For 14 crystals of space group P-43m, the band gap and density were calculated with AM05 in VASP. The results follow.

| crystal | band gap (eV) | density (g/cm³) |
|---|---|---|
| GaAl3N4 | 3.33 | 4.013 |
| Be4SO3 | 2.46 | 2.803 |
| Be4S3O | 2.40 | 2.537 |
| Mg3ZnTe4 | 1.89 | 4.159 |
| Zr4PdPt3Ge4 | 1.01 | 9.778 |
| Ga3AlAs4 | 0.77 | 4.866 |
| Si3Ge5 | 0.31 | 4.239 |
| Si3Ge4Sn | 0.24 | 4.421 |
| Cu3AsS4 | 0.00 | 4.552 |
| In7Au4Pd | 0.00 | 10.468 |
| SiGe4Sn3 | 0.00 | 5.213 |
| BeCu3O4 | 0.00 | 5.554 |
| BeCu3S4 | 0.00 | 4.196 |
| In7CuAu4 | 0.00 | 10.262 |

At the two ends of the range in density stand In7Au4Pd, with 10.468 g/cm³, and Be4S3O, with 2.537 g/cm³. Where the density is higher, the band gap is mostly smaller. Zr4PdPt3Ge4 and BeCu3S4 depart from this. Zr4PdPt3Ge4 has the higher density (9.778 g/cm³ against 4.196 g/cm³), yet its band gap is larger (1.01 eV against 0.00 eV). The 4 crystals that contain sulfur have a mean density of 3.522 g/cm³, against 6.297 g/cm³ for the others. The density hardly separates Mg3ZnTe4 (4.159 g/cm³) from BeCu3S4 (4.196 g/cm³). Their band gaps, 1.89 eV and 0.00 eV, differ distinctly.